Listed below are 11 point defects in crystals that contain tantalum together with their change in volume per atom, distance to the site's neighbours and density of states near the Fermi level. These values were obtained from calculations with PBE performed in VASP 6.6.1.

| crystal | crystal structure | defect | change in volume (%) | mean distance to neighbours (Å) | DOS within 0.4 eV of the Fermi level (states/eV per atom) |
|---|---|---|---|---|---|
| TaSiC2 | P3m1 | 11.1% Al | 0.8 | 2.06 | 0.335 |
| Ta2W3N5 | P-6m2 | Hf-doped, cell of 40 atoms | 0.6 | 2.26 | 0.365 |
| TiTaAl4 | Amm2 | 16.7% Zr | 1.2 | 2.89 | 0.433 |
| TaMo | Cmmm | 12.5% Fe | −1.6 | 2.77 | 0.725 |
| Ta2W | P4/mmm | V-doped, cell of 24 atoms | −1.0 | 2.84 | 0.947 |
| TiTaNbC3 | P3m1 | Mo-doped, cell of 24 atoms | −0.7 | 2.22 | 0.345 |
| HfTa2C3 | P-3m1 | Mn-doped, cell of 24 atoms | −1.5 | 2.23 | 0.293 |
| TaRu3 | Cu3Au type | Au-doped, cell of 32 atoms | 0.6 | 2.80 | 1.057 |
| TaNb | P4/nmm | 6.25% Hf | 0.5 | 2.92 | 1.376 |
| TaP | WC type | Pb-doped, cell of 36 atoms | 2.4 | 2.71 | 0.295 |
| TiTaNi4 | F-43m | Hf-doped, cell of 24 atoms | 1.4 | 2.87 | 1.234 |

The distance to the site's neighbours was largest for TaNb with 6.25% Hf, at 2.92 Å, and smallest for TaSiC2 with 11.1% Al, at 2.06 Å. On the whole, the distance to the site's neighbours increased with the density of states near the Fermi level, so that crystals with a higher density of states near the Fermi level mostly had a larger distance to the site's neighbours.

This did not hold for Au-doped TaRu3 and TiTaAl4 with 16.7% Zr. The density of states near the Fermi level of Au-doped TaRu3, 1.057 states/eV per atom, exceeded that of TiTaAl4 with 16.7% Zr, 0.433 states/eV per atom, but the distance to the site's neighbours of Au-doped TaRu3 was smaller, at 2.80 Å against 2.89 Å. The tendency was also broken by TaSiC2 with 11.1% Al, whose density of states near the Fermi level of 0.335 states/eV per atom was higher than the 0.293 states/eV per atom of Mn-doped HfTa2C3, even though its distance to the site's neighbours was smaller, at 2.06 Å compared with 2.23 Å for Mn-doped HfTa2C3.